Using rigid-ion Morse as implemented in LAMMPS, we computed the surface energy and mean nearest-neighbour distance of 14 films that contain oxygen, and the table shows them side by side.

```
crystal         crystal structure    film  surface energy (J/m²)  mean nearest-neighbour distance (Å)
SrO(110)                rock salt   9.1 Å                   1.09                                2.530
CaZrO3(100)                  Pnma  11.6 Å                   2.06                                2.129
MgO(110)                rock salt  22.3 Å                   2.02                                2.097
SnO2(001)                   Fd-3m   8.9 Å                   1.31                                2.025
MgZn5O6(10-10)               P31m  14.6 Å                   1.28                                1.947
MgZn2O3(11-20)               P3m1   8.0 Å                   1.28                                1.928
Mg2SnO4(010)                 Pbam   4.9 Å                   1.25                                1.921
ZrGeO4(100)                  Cmmm   6.5 Å                   2.21                                1.901
Cu2O(111)                   Pn-3m   4.9 Å                   0.72                                1.848
SnSiO4(010)                  Cmmm  12.8 Å                   1.94                                1.822
AlCuO2(10-10)            P6_3/mmc   4.9 Å                   1.11                                1.811
GeO2(100)                  rutile   4.5 Å                   2.05                                1.764
SiGeO4(010)                P2_1/c   8.6 Å                   1.89                                1.710
TiSiO4(100)                Pmn2_1   4.2 Å                   2.35                                1.691
```

No other crystal in the table reaches the surface energy of TiSiO4(100), 2.35 J/m², and none falls below that of Cu2O(111), 0.72 J/m². As far as this table goes, surface energy and mean nearest-neighbour distance appear unrelated. The 3 crystals that contain silicon have a mean surface energy of 2.06 J/m², against 1.49 J/m² for the rest. SrO(110) and AlCuO2(10-10) have nearly the same surface energy, 1.09 J/m² and 1.11 J/m², yet their mean nearest-neighbour distances differ clearly: 2.530 Å against 1.811 Å.